## Density of states near the Fermi level and Fermi velocity of crystals of two elements

Each of the 8 crystals of two elements in the table has its density of states near the Fermi level and Fermi velocity listed, as calculated with LDA in GPAW.

```
crystal,structure,DOS within 0.2 eV of the Fermi level (states/eV per atom),mean Fermi velocity (×10⁵ m/s)
YSe,rock salt,0.478,8.73
Fe3Co,Cmmm,1.249,2.78
CaGe,Cmcm,0.439,4.05
AsTe,rock salt,0.508,15.35
ScCd,CsCl type,1.079,3.20
NaHg2,P6/mmm,0.312,9.60
ZrAs,NiAs type,0.604,4.19
Ag3Sn,P-6m2,0.266,12.32
```

Crystals with a higher Fermi velocity mostly have a lower density of states near the Fermi level. The tendency does not hold for AsTe and CaGe. The Fermi velocity of AsTe is higher, at 15.35 ×10⁵ m/s against 4.05 ×10⁵ m/s, but its density of states near the Fermi level is higher: 0.508 states/eV per atom against 0.439 states/eV per atom.